# Crystals of two elements: minimum optical phonon frequency and volume per atom

The table below lists the minimum optical phonon frequency and volume per atom of 12 crystals of two elements, calculated with MACE-MPA-0 in MACE 0.3.16.

| crystal | min. optical phonon at Γ (cm⁻¹) | volume per atom (Å³) |
|---|---|---|
| LiAu8 (I4/mmm) | 54.5 | 17.6 |
| TaPd3 (I4/mmm) | 103.2 | 15.5 |
| Cu3Ag (Cu3Au type) | 117.3 | 13.6 |
| FePd3 (Pmmm) | 97.6 | 14.8 |
| Co3Pt2 (C2/m) | 119.0 | 13.1 |
| SiC (wurtzite) | 260.6 | 10.6 |
| Ge3Sn (Cmmm) | 30.4 | 22.1 |
| Al3Co (Imm2) | 185.5 | 13.8 |
| Si5Ge3 (Cmm2) | 106.0 | 21.4 |
| NiPt3 (Cu3Au type) | 109.9 | 14.6 |
| LaC2 (I4/mmm) | 257.9 | 17.2 |
| Ir6Ru (C2/m) | 120.5 | 14.3 |

Of all the crystals listed, SiC comes out with the highest minimum optical phonon frequency (260.6 cm⁻¹), while Ge3Sn has the lowest (30.4 cm⁻¹). The minimum optical phonon frequency mostly falls as the volume per atom rises. LaC2 does not fit this tendency. Its volume per atom is larger than that of Cu3Ag (17.2 Å³ against 13.6 Å³), yet its minimum optical phonon frequency is higher (257.9 cm⁻¹ against 117.3 cm⁻¹).